The data set covers 7 single layers. For each crystal it gives mean nearest-neighbour distance and energy above the bulk, calculated with SevenNet-l3i5+D3(BJ) using SevenNet.

```
crystal      mean nearest-neighbour distance (Å)  energy above the bulk (J/m²)
MoSeS                                       2.45                          0.51
W4Se7S                                      2.50                          0.58
LaIO                                        2.75                          0.29
V2WMoO10                                    1.75                          0.73
MgAlGaS4                                    2.34                          0.58
WMo2Se3S3                                   2.45                          0.55
BiSb3Te4Se2                                 2.93                          0.46
```

The mean nearest-neighbour distances mostly run against the energies above the bulk. A crystal with a higher energy above the bulk usually has a smaller mean nearest-neighbour distance. Compare W4Se7S with MoSeS. The energy above the bulk of W4Se7S, 0.58 J/m², is higher than the 0.51 J/m² of MoSeS. The mean nearest-neighbour distance of W4Se7S, 2.50 Å, is larger than the 2.45 Å of MoSeS. This goes against the tendency.